Listed below are 10 point defects in crystals that contain aluminium with their maximum atomic spin moment and maximum gap near the Fermi level, all calculated in CP2K with PBE. Structural relaxation preceded these calculations and used LDA.

| crystal | crystal structure | defect | max. spin moment of an atom (μB) | max. gap near the Fermi level (eV) |
|---|---|---|---|---|
| LiAlC2O6 | R-3 | P-doped, cell of 40 atoms | 0.894 | 1.4 |
| Sc2AlInO6 | R3 | Ti-doped, cell of 40 atoms | 0.755 | 3.8 |
| Al3GaO6 | R3 | Ge-doped, cell of 40 atoms | 0.622 | 3.3 |
| NbAlO4 | Cmmm | N-doped, cell of 24 atoms | 0.610 | 1.0 |
| AlGa2InO6 | R3 | Al vacancy, cell of 39 atoms | 0.416 | 2.6 |
| Al2O3 | R-3 | Al vacancy (site 2 of 3), cell of 39 atoms | 0.343 | 5.8 |
| La2AlGaO6 | C2/m | Ga vacancy, cell of 39 atoms | 0.315 | 3.8 |
| AlN | wurtzite | N vacancy, cell of 35 atoms | 0.268 | 2.8 |
| Mg2NbAlO6 | R3 | Ge-doped, cell of 40 atoms | 0.263 | 3.5 |
| ScAlGaInO6 | R3 | Zn-doped, cell of 40 atoms | 0.144 | 3.0 |

The maximum gap near the Fermi level ranges from 1.0 eV for N-doped NbAlO4 to 5.8 eV for the Al vacancy in Al2O3. In this table, the maximum gap near the Fermi level and the maximum atomic spin moment show no clear relation.